Work function and density of states near the Fermi level across films that contain nickel

For 15 films that contain nickel, the table gives the work function and density of states near the Fermi level as calculated with PBEsol in VASP 6.6.1.

```json
[
  {"crystal": "Ni2Ir3(100)", "crystal structure": "C2/m", "film": "11.3 Å", "work function (eV)": 5.49, "DOS within 0.2 eV of the Fermi level (states/eV per atom)": 1.46},
  {"crystal": "CoNiB2(100)", "crystal structure": "C2/m", "film": "10.8 Å", "work function (eV)": 5.18, "DOS within 0.2 eV of the Fermi level (states/eV per atom)": 0.55},
  {"crystal": "NiPt(11-20)", "crystal structure": "WC type", "film": "5.4 Å", "work function (eV)": 5.16, "DOS within 0.2 eV of the Fermi level (states/eV per atom)": 1.85},
  {"crystal": "Ni3Au2(10-11)", "crystal structure": "R-3m", "film": "4.7 Å", "work function (eV)": 5.14, "DOS within 0.2 eV of the Fermi level (states/eV per atom)": 1.65},
  {"crystal": "Ta2NiPdB4(001)", "crystal structure": "–", "film": "8 Å, Pd at the surface", "work function (eV)": 5.14, "DOS within 0.2 eV of the Fermi level (states/eV per atom)": 0.52},
  {"crystal": "Ni2Pt2SiGe(11-20)", "crystal structure": "P3m1", "film": "7.8 Å", "work function (eV)": 4.98, "DOS within 0.2 eV of the Fermi level (states/eV per atom)": 0.60},
  {"crystal": "NiSi(100)", "crystal structure": "Pnma", "film": "10.3 Å", "work function (eV)": 4.91, "DOS within 0.2 eV of the Fermi level (states/eV per atom)": 0.39},
  {"crystal": "AlNiCu(110)", "crystal structure": "I4mm", "film": "8.2 Å", "work function (eV)": 4.90, "DOS within 0.2 eV of the Fermi level (states/eV per atom)": 0.47},
  {"crystal": "Al3CoNi2(100)", "crystal structure": "Cmmm", "film": "6.1 Å", "work function (eV)": 4.88, "DOS within 0.2 eV of the Fermi level (states/eV per atom)": 0.50},
  {"crystal": "Fe2Co4Ni(100)", "crystal structure": "C2/m", "film": "9.9 Å", "work function (eV)": 4.58, "DOS within 0.2 eV of the Fermi level (states/eV per atom)": 1.11},
  {"crystal": "Hf2Ni3Si4(110)", "crystal structure": "Cmce", "film": "4.8 Å", "work function (eV)": 4.51, "DOS within 0.2 eV of the Fermi level (states/eV per atom)": 0.60},
  {"crystal": "AlNi(11-20)", "crystal structure": "P3m1", "film": "4.1 Å", "work function (eV)": 4.41, "DOS within 0.2 eV of the Fermi level (states/eV per atom)": 0.93},
  {"crystal": "Ni3Ag2Sn2(001)", "crystal structure": "C2/m", "film": "10.0 Å", "work function (eV)": 4.34, "DOS within 0.2 eV of the Fermi level (states/eV per atom)": 0.64},
  {"crystal": "HfNi(001)", "crystal structure": "Cmcm", "film": "8.0 Å", "work function (eV)": 4.11, "DOS within 0.2 eV of the Fermi level (states/eV per atom)": 0.83},
  {"crystal": "ZrHfNi2(001)", "crystal structure": "–", "film": "8 Å, Zr at the surface", "work function (eV)": 3.98, "DOS within 0.2 eV of the Fermi level (states/eV per atom)": 0.85}
]
```

We find no clear connection between the work function and the density of states near the Fermi level of these crystals. For the 3 crystals that contain hafnium, we find a mean work function of 4.20 eV. The remaining crystals average 4.93 eV.